**Formation energy, elastic constant C11 and volume per atom for a set of crystals with the Heusler structure**

This entry records calculated formation energy, elastic constant C11 and volume per atom for 12 crystals with the Heusler structure. All values were obtained with SevenNet-0 as implemented in SevenNet 0.13.0.

```json
[
  {"crystal": "Mg2CdAg", "formation energy (eV/atom)": -0.1617, "C11 (GPa)": 49, "volume per atom (Å³)": 19.9},
  {"crystal": "MnAu2Sn", "formation energy (eV/atom)": -0.0169, "C11 (GPa)": 86, "volume per atom (Å³)": 19.1},
  {"crystal": "VNi2Sn", "formation energy (eV/atom)": -0.1458, "C11 (GPa)": 92, "volume per atom (Å³)": 13.8},
  {"crystal": "LiGa2Pt", "formation energy (eV/atom)": -0.6210, "C11 (GPa)": 96, "volume per atom (Å³)": 14.8},
  {"crystal": "ScNi2Sb", "formation energy (eV/atom)": -0.5506, "C11 (GPa)": 133, "volume per atom (Å³)": 15.1},
  {"crystal": "TiMnCo2", "formation energy (eV/atom)": -0.3140, "C11 (GPa)": 163, "volume per atom (Å³)": 12.5},
  {"crystal": "Co2CuSn", "formation energy (eV/atom)": 0.0451, "C11 (GPa)": 186, "volume per atom (Å³)": 13.1},
  {"crystal": "MgFeCo2", "formation energy (eV/atom)": 0.0318, "C11 (GPa)": 207, "volume per atom (Å³)": 12.4},
  {"crystal": "GaFeCo2", "formation energy (eV/atom)": -0.2470, "C11 (GPa)": 210, "volume per atom (Å³)": 11.7},
  {"crystal": "AlFeCo2", "formation energy (eV/atom)": -0.3952, "C11 (GPa)": 229, "volume per atom (Å³)": 11.6},
  {"crystal": "InFeCo2", "formation energy (eV/atom)": 0.0441, "C11 (GPa)": 236, "volume per atom (Å³)": 13.3},
  {"crystal": "VMn2Sn", "formation energy (eV/atom)": -0.0346, "C11 (GPa)": 242, "volume per atom (Å³)": 13.7}
]
```

The highest elastic constant C11 in the table belongs to VMn2Sn, at 242 GPa. The lowest belongs to Mg2CdAg, at 49 GPa. A higher elastic constant C11 generally goes together with a smaller volume per atom in this table. The tendency does not hold for VMn2Sn and MgFeCo2. Although the elastic constant C11 of VMn2Sn is higher (242 GPa, compared with 207 GPa), its volume per atom of 13.7 Å³ is larger than the 12.4 Å³ of MgFeCo2. Of the crystals in the table, 4 contain iron. Their mean elastic constant C11 is 220 GPa, while that of the other crystals is 131 GPa. Along AlFeCo2 229 GPa, GaFeCo2 210 GPa, InFeCo2 236 GPa, where a single element moves down its group, the elastic constant C11 rises at some steps and falls at others.